## Substitution energy, distance to the site's neighbours and change in volume per atom calculated for bromine-doped crystals

We consider 9 bromine-doped crystals. Their substitution energy, distance to the site's neighbours and change in volume per atom were calculated at the PBE+D3(BJ) level with VASP and are listed in the table.

| crystal | crystal structure | defect | substitution energy (eV) | mean distance to neighbours (Å) | change in volume (%) |
|---|---|---|---|---|---|
| HfS2 | CdI2 type | Br-doped, −3% biaxial strain in the (0001) plane, cell of 27 atoms | 0.152 | 2.74 | 1.190 |
| ZnSnSe2 | R3m | Br-doped, cell of 28 atoms | 0.553 | 2.93 | 1.080 |
| Al2SeS | R3m | Br-doped, cell of 32 atoms | 1.175 | 2.68 | 1.035 |
| Zr2Pt3Se8S2 | P-3m1 | Br-doped, cell of 45 atoms | 0.106 | 2.84 | 1.021 |
| W4Se5S3 | P3m1 | Br-doped, cell of 36 atoms | 1.850 | 2.63 | 0.661 |
| Pt2SnSe6 | C2/m | Br-doped, cell of 27 atoms | 0.574 | 2.67 | 0.454 |
| RhTe2 | CdI2 type | Br-doped, cell of 27 atoms | -0.151 | 2.64 | -0.235 |
| W3MoTe8 | Pmm2 | Br-doped, cell of 24 atoms | 0.255 | 2.61 | -0.596 |
| Ga2TeSe | P-6m2 | Br-doped, cell of 32 atoms | -0.146 | 2.67 | -0.656 |

The distance to the site's neighbours and the change in volume per atom broadly rise together: a larger distance to the site's neighbours usually goes with a larger change in volume per atom. Compared with Br-doped W4Se5S3, Br-doped Ga2TeSe has a larger distance to the site's neighbours (2.67 Å versus 2.63 Å) but a change in volume per atom that is smaller (-0.656 % versus 0.661 %), contrary to the general tendency. The values of the change in volume per atom span a range between Br-doped Ga2TeSe, at -0.656 %, and Br-doped HfS2, at 1.190 %. A mean change in volume per atom of -0.496 % is found for the 3 crystals that contain tellurium, compared with 0.907 % for the rest. The distance to the site's neighbours hardly distinguishes Br-doped Al2SeS from Br-doped Ga2TeSe, with 2.68 Å and 2.67 Å. Their changes in volume per atom, however, are 1.035 % and -0.656 %. Defect energies are for neutral defects, with atoms exchanged with the pure elements.